## Computed band gap and effective hole mass, crystals of space group R3m

The table gives band gap and effective hole mass for 8 crystals of space group R3m, calculated with revTPSS in VASP. Crystal structures were relaxed with r2SCAN before these calculations.

| crystal | band gap (eV) | hole mass (mₑ) |
|---|---|---|
| Na2Ti3Cl8 | 0.48 | 5.4 |
| ScZnInO4 | 1.82 | 2.0 |
| Na2Hf3Cl8 | 0.38 | 1.8 |
| Sc2Ga2InN5 | 0.87 | 0.5 |
| Zn3CdSe3S | 1.33 | 0.3 |
| Al7Sb2As2P3 | 0.34 | 0.3 |
| Zn5Te4Se | 0.89 | 0.2 |
| Cd5Te4Se | 0.59 | 0.2 |

Knowing the effective hole mass of a crystal in this table says little about its band gap. Not all of these crystals need be possible to make. Some of them exist only on paper, and calculations like these cannot tell which.